## Calculated electron affinity and ionisation energy for sheets that contain zirconium

This table gives computed electron affinity and ionisation energy for 15 sheets that contain zirconium. The calculations used LDA as implemented in GPAW. The crystal structures were relaxed beforehand with PBE+D3(BJ).

| crystal | form | electron affinity (eV) | ionisation energy (eV) |
|---|---|---|---|
| ZrGeTe4 | single layer | 4.30 | 4.86 |
| ZrHf2Se4S2 | single layer | 5.38 | 5.80 |
| ZrHf2Se6 | 2 layers | 5.41 | 5.65 |
| Zr2HfSe6 | single layer | 5.41 | 5.64 |
| ZrHfSe3S | single layer | 5.42 | 5.85 |
| ZrHfSe4 | 2 layers | 5.45 | 5.67 |
| Zr2Se3S | single layer | 5.55 | 5.79 |
| ZrSe2 | 4 layers | 5.57 | 5.70 |
| Zr3HfS8 | single layer | 5.58 | 6.55 |
| ZrHfS4 | single layer | 5.60 | 6.50 |
| ZrTiSnSe6 | single layer | 5.61 | 5.72 |
| ZrHf3S8 | 2 layers | 5.64 | 6.50 |
| ZrHf2S6 | 2 layers | 5.65 | 6.50 |
| ZrS2 | 2 layers | 5.73 | 6.53 |
| ZrSnS4 | single layer | 6.61 | 6.65 |

Crystals with a higher ionisation energy tend to have a larger electron affinity. The trend is not strict. ZrHf2Se4S2 and ZrHfSe4 form an exception. ZrHf2Se4S2 leads in ionisation energy, with 5.80 eV against 5.67 eV. Its electron affinity is smaller nonetheless, with 5.38 eV against 5.45 eV. Averaged over the 9 crystals that contain sulfur, the ionisation energy is 6.30 eV. The other crystals give a mean of 5.54 eV. The ionisation energy spans from 4.86 eV for ZrGeTe4 to 6.65 eV for ZrSnS4.